Calculated ionisation energy and band gap for films with (11-20) faces that contain phosphorus

For 6 films with (11-20) faces that contain phosphorus, we calculated the ionisation energy and band gap with HSEsol, using the unnamed code. The results are given below. The calculations start from structures previously relaxed with PBEsol.

| crystal | crystal structure | film | ionisation energy (eV) | band gap (eV) |
|---|---|---|---|---|
| GaAlP2(11-20) | R3m | 11.6 Å | 6.038 | 1.769 |
| In2TlP3(11-20) | P3m1 | 4.2 Å | 5.691 | 2.174 |
| Ga5As3P2(11-20) | R3m | 7.9 Å | 5.547 | 1.625 |
| Ga2In3As2P3(11-20) | R3m | 8.2 Å | 5.542 | 1.749 |
| Al4SbAsP2(11-20) | R3m | 10.0 Å | 5.402 | 0.890 |
| Ga4Sb2AsP(11-20) | – | 8 Å, P at the surface | 5.211 | 1.353 |

In2TlP3(11-20) has the largest band gap in the table, and Al4SbAsP2(11-20) has the smallest band gap. Where the band gap is larger, the ionisation energy is usually higher too. In2TlP3(11-20) departs from this trend. Its band gap is larger than that of GaAlP2(11-20) (2.174 eV against 1.769 eV), yet its ionisation energy is lower (5.691 eV against 6.038 eV).